This section reports calculated surface energy and work function for 8 films with (001) faces. All values come from PBE calculations carried out in Quantum ESPRESSO.

```
crystal        crystal structure    film  surface energy (J/m²)  work function (eV)
MoSi(001)                  P2_13   9.8 Å                   2.19                 4.1
SrAg2Hg(001)                Cmcm   3.8 Å                   0.64                 4.1
Co4Ir(001)                  C2/m  16.1 Å                   2.62                 4.4
MnNi2Ge2(001)               Cmcm   5.0 Å                   0.93                 4.9
Ru2SiGe(001)                P2_1   9.7 Å                   2.11                 4.5
Al2Cu3(001)                 C2/m   8.6 Å                   1.39                 4.3
Pt(001)                      fcc  11.9 Å                   1.88                 5.7
PtSi(001)                   Pnma   9.0 Å                   1.45                 4.8
```

The highest surface energy in the table belongs to Co4Ir(001) (2.62 J/m²). The lowest surface energy belongs to SrAg2Hg(001) (0.64 J/m²). There is no evident trend linking the work function to the surface energy across these entries.